### A table of minimum optical phonon frequency and volume per atom for crystals that contain indium

This table lists the minimum optical phonon frequency and volume per atom of 13 crystals that contain indium. The values were calculated with rVV10 in the unnamed code. The mean atomic mass depends only on the chemical formula. It is therefore not a calculated property.

| crystal | structure | min. optical phonon at Γ (cm⁻¹) | mean atomic mass (u) | volume per atom (Å³) |
|---|---|---|---|---|
| GaInO3 | Cmc2_1 | 69.3 | 46.5 | 12.9 |
| Al2In2P3N | Pmm2 | 66.5 | 48.8 | 20.6 |
| InSbS | C2/m | 45.5 | 89.5 | 30.2 |
| GaInSeS2 | Cmc2_1 | 36.4 | 65.5 | 24.3 |
| HfIn2Se3 | P2_1/m | 34.9 | 107.5 | 28.4 |
| In2SiS3 | P-1 | 33.5 | 59.0 | 26.2 |
| InS | P-6m2 | 22.4 | 73.4 | 27.2 |
| GaInS2 | P6_3mc | 20.7 | 62.2 | 24.8 |
| GaInSe2 | P6_3mc | 17.1 | 85.6 | 28.2 |
| InSe | P6_3/mmc | 16.5 | 96.9 | 30.9 |
| InGeSb3S7 | P3m1 | -29.9 | 64.8 | 24.0 |
| ScInGe2Te5 | P3m1 | -41.0 | 104.8 | 30.3 |
| InPbAsI2 | P-6m2 | -102.8 | 130.1 | 42.3 |

The columns for mean atomic mass and volume per atom show a trend. The volume per atom mostly increases as the mean atomic mass increases. Comparing GaInSeS2 and In2SiS3 shows an exception. The mean atomic mass is higher for GaInSeS2 (65.5 u) than for In2SiS3 (59.0 u). The volume per atom, however, is smaller for GaInSeS2 (24.3 Å³) than for In2SiS3 (26.2 Å³). HfIn2Se3 and InSe are another exception. HfIn2Se3 has the higher mean atomic mass, with 107.5 u against 96.9 u. Still, its volume per atom of 28.4 Å³ is smaller than the 30.9 Å³ of InSe. The volume per atom ranges from 12.9 Å³ for GaInO3 to 42.3 Å³ for InPbAsI2.

In the table, a negative frequency stands for an imaginary frequency. An imaginary frequency means that the structure is not stable in this form.